### Computed values of band gap, mean nearest-neighbour distance and maximum zone-centre phonon frequency without LO shift, crystals of 5 elements

Listed below are the band gap, mean nearest-neighbour distance and maximum zone-centre phonon frequency without LO shift of 11 crystals of 5 elements, as calculated with PBE in the unnamed plane-wave code.

| crystal | structure | band gap (eV) | mean nearest-neighbour distance (Å) | max. phonon at Γ, no LO shift (cm⁻¹) |
|---|---|---|---|---|
| In2Tl2IBr2Cl | P4mm | 1.553 | 3.2668 | 107.1 |
| In2Ag2IBr2Cl | P4mm | 1.119 | 2.8946 | 139.9 |
| BaNaAgSnSe4 | C2 | 0.684 | 2.7380 | 220.7 |
| BaSrHfPbO6 | F-43m | 2.166 | 2.2673 | 745.3 |
| BaSrHfSnO6 | Pmmm | 3.197 | 2.2466 | 754.9 |
| BaSrHfPbO6 | Pmm2 | 1.437 | 2.2352 | 722.2 |
| LaAgPbTeO6 | F-43m | 0.263 | 2.1783 | 637.8 |
| BaNaLaTeO6 | F-43m | 2.799 | 2.1582 | 722.1 |
| KLaZrTiO6 | P2/m | 2.119 | 2.1344 | 765.3 |
| BaLiScTeO6 | F-43m | 1.478 | 2.1135 | 724.5 |
| CsBe2BO3F2 | R32 | 5.918 | 1.6387 | 1260.4 |

In most cases, the crystal with the higher maximum zone-centre phonon frequency without LO shift has the smaller mean nearest-neighbour distance. This does not hold for BaSrHfPbO6 (F-43m) and LaAgPbTeO6. The maximum zone-centre phonon frequency without LO shift of BaSrHfPbO6 (F-43m) is higher (745.3 cm⁻¹ against 637.8 cm⁻¹), but its mean nearest-neighbour distance of 2.2673 Å is larger than the 2.1783 Å of LaAgPbTeO6. Of all crystals here, CsBe2BO3F2 comes out with the smallest mean nearest-neighbour distance, 1.6387 Å. At the other end is In2Tl2IBr2Cl, with 3.2668 Å.

Not all of these crystals may be possible to make, and calculations of this kind can't tell us which. Some exist only on paper.